The mean nearest-neighbour distance and density of 10 crystals of space group C2/m were computed with PBEsol in the unnamed code. The table collects the results.

| crystal | mean nearest-neighbour distance (Å) | density (g/cm³) |
|---|---|---|
| NbAs2 | 2.596 | 7.6 |
| Sr3Ru2S7 | 2.486 | 4.6 |
| MnFe5 | 2.406 | 8.6 |
| Y6AlInN8 | 2.325 | 6.1 |
| Co3PtSi8 | 2.300 | 6.2 |
| Mg4ZnO5 | 2.103 | 4.3 |
| Si2C | 1.912 | 3.3 |
| Nb4Ag2O11 | 1.892 | 5.5 |
| BaC2 | 1.812 | 4.0 |
| MgP2O6 | 1.585 | 2.9 |

In general, a higher density goes with a larger mean nearest-neighbour distance, with some exceptions. An exception is Co3PtSi8. Its density is higher than that of Sr3Ru2S7 (6.2 g/cm³ against 4.6 g/cm³), but its mean nearest-neighbour distance is smaller: 2.300 Å against 2.486 Å. The density is highest for MnFe5 and lowest for MgP2O6.